Calculated volume per atom and band gap of crystals that contain oxygen

This table contains volume per atom and band gap of 15 crystals that contain oxygen. The values come from PBE+D3(BJ) calculations run in GPAW 26.7.0. Mean atomic mass is given for reference and is fixed by the formula of each crystal.

| crystal | mean atomic mass (u) | volume per atom (Å³) | band gap (eV) |
|---|---|---|---|
| ZrP2H2O6 (P-3m1) | 22.83 | 12.748 | 4.29 |
| Sr2Li2Mg2O5 (P-3m1) | 28.88 | 11.701 | 3.29 |
| BaO (NiAs type) | 76.66 | 20.694 | 2.42 |
| BiIO (P4/nmm) | 117.29 | 24.335 | 1.60 |
| MgZn2O3 (P3m1) | 33.84 | 12.004 | 1.27 |
| SnO2 (rutile) | 50.24 | 12.291 | 0.94 |
| Bi2Se2O (P4/nmm) | 118.38 | 23.770 | 0.74 |
| In2O3 (P-3m1) | 55.53 | 12.583 | 0.71 |
| TaNbO4 (Cm) | 56.31 | 12.357 | 0.00 |
| AgSbTeO (P3m1) | 93.31 | 21.111 | 0.00 |
| VOF (Pmmn) | 28.65 | 11.152 | 0.00 |
| TaBiSe2O2 (P3m1) | 96.64 | 18.749 | 0.00 |
| CuSnO2 (P4mm) | 53.56 | 14.987 | 0.00 |
| ZrRe2O8 (P-3m1) | 53.79 | 16.557 | 0.00 |
| TiWO4 (P-6m2) | 49.28 | 11.373 | 0.00 |

No clear relation between band gap and mean atomic mass is seen in this table.

The band gaps here come from PBE+D3(BJ), which usually gives smaller values than measurement. Some of these crystals exist only on paper, and calculations of this kind cannot show whether all of them can be made.